# Computed mean nearest-neighbour distance and band gap of sheets that contain sulfur

We calculated mean nearest-neighbour distance and band gap for 9 sheets that contain sulfur. The method was LDA. The program was VASP 6.6.1. The results are listed below.

```
crystal,mean nearest-neighbour distance (Å),band gap (eV)
VCoS2Br2,2.304,0.000
VSnSe2S2,2.406,0.000
HfMoS4,2.421,0.000
Ge4Se3S5,2.423,0.000
TaSnS4,2.467,0.000
Sn4SeS7,2.566,1.274
HfTeS,2.617,0.000
Sn3PbSe2S2,2.638,0.995
SnBiSbS4,2.742,0.526
```

The mean nearest-neighbour distance ranges from 2.304 Å for VCoS2Br2 to 2.742 Å for SnBiSbS4. Crystals with a larger band gap mostly have a larger mean nearest-neighbour distance as well. Sn4SeS7 and SnBiSbS4 are one exception to this. The band gap of Sn4SeS7 is larger (1.274 eV against 0.526 eV). Its mean nearest-neighbour distance is smaller (2.566 Å against 2.742 Å).